The following table reports calculated values of the volume per atom and maximum atomic spin moment for 7 crystals of space group C2/m, obtained at the PBE level in SIESTA 5.4.2.

\begin{tabular}{lrr}
\hline
crystal & volume per atom (Å³) & max. spin moment of an atom (μB) \\
\hline
MnCuO2 & 11.86 & 3.7 \\
Fe3CoPt4 & 13.95 & 3.1 \\
FeNi3 & 11.06 & 2.8 \\
FeCo3 & 11.14 & 2.6 \\
CrPdO2 & 11.36 & 2.5 \\
PtMoPb2H12 & 12.08 & 2.0 \\
Co2IrRu & 12.69 & 1.4 \\
\hline
\end{tabular}

Of the crystals in the table, Fe3CoPt4 has the largest volume per atom, at 13.95 Å³, while FeNi3 has the smallest, at 11.06 Å³. The maximum atomic spin moments do not follow the volumes per atom in any recognisable way across these crystals.